This table covers 7 crystals of space group C222 that contain nickel. The columns give minimum optical phonon frequency, maximum zone-centre phonon frequency without LO shift and lattice parameter a, calculated with PET-OMat-S in UPET 0.3.1.

| crystal | min. optical phonon at Γ (cm⁻¹) | max. phonon at Γ, no LO shift (cm⁻¹) | a (Å) |
|---|---|---|---|
| CdNiBi8 | 22.04 | 136 | 6.87 |
| NiAgSn8 | 34.03 | 167 | 6.48 |
| ZnNiSn8 | 38.78 | 175 | 6.46 |
| NiAuSn8 | 38.44 | 166 | 6.46 |
| NiPdSn8 | 44.40 | 169 | 6.42 |
| NiCuSn8 | 44.26 | 174 | 6.34 |
| TiAl8Ni3 | −43.86 | 444 | 5.13 |

Sorted by maximum zone-centre phonon frequency without LO shift, the crystals show a mostly falling lattice parameter a. A crystal with a higher maximum zone-centre phonon frequency without LO shift usually has a smaller lattice parameter a. ZnNiSn8 does not follow this. Its maximum zone-centre phonon frequency without LO shift is higher than that of NiPdSn8, 175 cm⁻¹ against 169 cm⁻¹. Yet its lattice parameter a is larger: 6.46 Å against 6.42 Å. CdNiBi8 has the largest lattice parameter a in the table, 6.87 Å. The smallest lattice parameter a belongs to TiAl8Ni3, with 5.13 Å. Going down the group, the lattice parameter a changes direction: NiCuSn8 6.34 Å, NiAgSn8 6.48 Å, NiAuSn8 6.46 Å. Phonon frequencies follow. By convention, imaginary frequencies appear with a negative sign. A structure with an imaginary frequency is not stable in this form.